# Substitution energy, distance to the site's neighbours, change in volume per atom and maximum gap near the Fermi level for a set of point defects in crystals that contain calcium

Calculations with PBEsol in VASP give the substitution energy, distance to the site's neighbours, change in volume per atom and maximum gap near the Fermi level of the 8 point defects in crystals that contain calcium listed here.

<table>
<tr><th>crystal</th><th>crystal structure</th><th>defect</th><th>substitution energy (eV)</th><th>mean distance to neighbours (Å)</th><th>change in volume (%)</th><th>max. gap near the Fermi level (eV)</th></tr>
<tr><td>Ca3SbN</td><td>Pm-3m</td><td>Se-doped, cell of 35 atoms</td><td>-0.19</td><td>3.41</td><td>-0.822</td><td>0.45</td></tr>
<tr><td>CaTiSiO5</td><td>C2/c</td><td>Sc-doped, cell of 32 atoms</td><td>0.74</td><td>2.28</td><td>-1.442</td><td>3.17</td></tr>
<tr><td>CaLiSb</td><td>P4/nmm</td><td>Bi-doped, +1% biaxial strain in the (001) plane, cell of 24 atoms</td><td>0.35</td><td>3.09</td><td>0.488</td><td>0.71</td></tr>
<tr><td>CaMg2Bi2</td><td>P-3m1</td><td>Li-doped, cell of 30 atoms</td><td>0.05</td><td>2.91</td><td>-0.704</td><td>0.57</td></tr>
<tr><td>SrCaOsH6</td><td>F-43m</td><td>Ru-doped, cell of 36 atoms</td><td>-0.13</td><td>1.71</td><td>-0.288</td><td>2.35</td></tr>
<tr><td>CaSe</td><td>rock salt</td><td>Te-doped, cell of 32 atoms</td><td>0.99</td><td>3.04</td><td>1.459</td><td>1.82</td></tr>
<tr><td>CaMgC2N4</td><td>C2/m</td><td>Sr-doped, cell of 32 atoms</td><td>0.51</td><td>2.51</td><td>2.413</td><td>3.41</td></tr>
<tr><td>Ca3CdO4</td><td>Cmmm</td><td>Cl-doped, cell of 32 atoms</td><td>3.75</td><td>2.62</td><td>5.032</td><td>2.28</td></tr>
</table>

The largest maximum gap near the Fermi level in the table belongs to Sr-doped CaMgC2N4 (3.41 eV), the smallest to Se-doped Ca3SbN (0.45 eV). The maximum gap near the Fermi level and the distance to the site's neighbours broadly move in opposite directions: where the maximum gap near the Fermi level is larger, the distance to the site's neighbours is mostly smaller. One counterexample is Sr-doped CaMgC2N4, whose maximum gap near the Fermi level of 3.41 eV is larger than that of Ru-doped SrCaOsH6 (2.35 eV), although its distance to the site's neighbours, 2.51 Å, is larger than the 1.71 Å of Ru-doped SrCaOsH6.

Defect energies here are for neutral defects, with atoms exchanged with the pure elements.